## Calculated maximum zone-centre phonon frequency without LO shift, minimum direct gap and mean nearest-neighbour distance, crystals that contain tellurium

Calculated values of maximum zone-centre phonon frequency without LO shift, minimum direct gap and mean nearest-neighbour distance for 8 crystals that contain tellurium are given below. All runs used PBE in the unnamed plane-wave code.

| crystal | max. phonon at Γ, no LO shift (cm⁻¹) | minimum direct gap (eV) | mean nearest-neighbour distance (Å) |
|---|---|---|---|
| Zn2CdTe3 (P3m1) | 176 | 0.7 | 2.70 |
| BaLaAgTeO6 (F-43m) | 632 | 0.2 | 2.19 |
| MgCdTe2 (Cm) | 251 | 1.4 | 2.83 |
| Li2Te (antifluorite) | 293 | 3.1 | 2.82 |
| NaSrLaTeO6 (F-43m) | 750 | 3.0 | 2.14 |
| Mg2Pb2TeSe3 (P3m1) | 277 | 1.8 | 2.76 |
| Tl2Te5 (I4/m) | 143 | 0.3 | 2.96 |
| SnPbTeS (R3m) | 160 | 0.3 | 3.02 |

SnPbTeS came out with the largest mean nearest-neighbour distance (3.02 Å), while NaSrLaTeO6 had the smallest mean nearest-neighbour distance (2.14 Å). The table showed a tendency for the mean nearest-neighbour distance to be smaller in crystals whose maximum zone-centre phonon frequency without LO shift was higher. One case ran the other way: Li2Te, with the higher maximum zone-centre phonon frequency without LO shift (293 cm⁻¹ against 176 cm⁻¹ for Zn2CdTe3), had a mean nearest-neighbour distance of 2.82 Å, larger than the 2.70 Å of Zn2CdTe3.